# Computed density of states near the Fermi level and distance to the site's neighbours of point defects in crystals that contain molybdenum

For 6 point defects in crystals that contain molybdenum, we calculated density of states near the Fermi level and distance to the site's neighbours with PBEsol as implemented in the unnamed plane-wave code, and the results are collected below.

\begin{tabular}{lrrrr}
\hline
crystal & crystal structure & defect & DOS within 0.4 eV of the Fermi level (states/eV per atom) & mean distance to neighbours (Å) \\
\hline
MoN & P6\_3/mmc & 25\% O & 0.57 & 2.27 \\
RuMo & WC type & Cr-doped, cell of 36 atoms & 0.96 & 2.68 \\
BaMoO3 & cubic perovskite & La-doped, cell of 40 atoms & 0.38 & 2.77 \\
W2MoN3 & P-6m2 & O-doped, +2\% biaxial strain in the (0001) plane, cell of 24 atoms & 0.53 & 2.28 \\
PtMo3 & Pm-3n & Ni-doped, cell of 32 atoms & 0.99 & 2.71 \\
Mo & bcc & Zr-doped, cell of 32 atoms & 0.64 & 2.77 \\
\hline
\end{tabular}

For these crystals, the density of states near the Fermi level does not follow the distance to the site's neighbours in any consistent way.